Calculated formation energy, density and minimum optical phonon frequency for crystals of space group P3m1 that contain bismuth

Below are formation energy, density and minimum optical phonon frequency of 11 crystals of space group P3m1 that contain bismuth. We calculated them with UPET at the PET-MAD-S 1.6 level. Mean atomic masses were not calculated. They were taken from the formulas.

| crystal | formation energy (eV/atom) | mean atomic mass (u) | density (g/cm³) | min. optical phonon at Γ (cm⁻¹) |
|---|---|---|---|---|
| AlIn2Bi3 | −0.050 | 147 | 6.751 | 27.6 |
| CuAuSnBi | −0.009 | 147 | 11.058 | 69.8 |
| Al2InBi3 | −0.020 | 133 | 6.431 | 30.2 |
| ZnSiBi2 | 0.224 | 128 | 6.828 | 36.6 |
| GaBBi2 | 0.510 | 125 | 7.891 | 43.6 |
| InAg9SnBi | 0.040 | 118 | 10.065 | 46.2 |
| AlInBiAs | −0.205 | 106 | 5.836 | 39.0 |
| GaIn2BiP2 | −0.242 | 95 | 5.719 | 40.1 |
| Na3Li3Bi2 | −0.530 | 63 | 4.051 | 34.8 |
| Na3BiSbCl9 | −1.420 | 51 | 2.507 | −54.7 |
| Sc2Ga3BiN6 | −0.611 | 49 | 7.374 | −77.0 |

The highest minimum optical phonon frequency in the table belongs to CuAuSnBi, at 69.8 cm⁻¹. The lowest belongs to Sc2Ga3BiN6, at −77.0 cm⁻¹. Crystals with a higher formation energy mostly have a higher minimum optical phonon frequency as well. Al2InBi3 breaks the pattern when set beside GaIn2BiP2. Its formation energy is higher (−0.020 eV/atom against −0.242 eV/atom). Its minimum optical phonon frequency, however, is lower (30.2 cm⁻¹ against 40.1 cm⁻¹). Negative values in the phonon table stand for imaginary frequencies. An imaginary frequency means the structure is not stable in this form.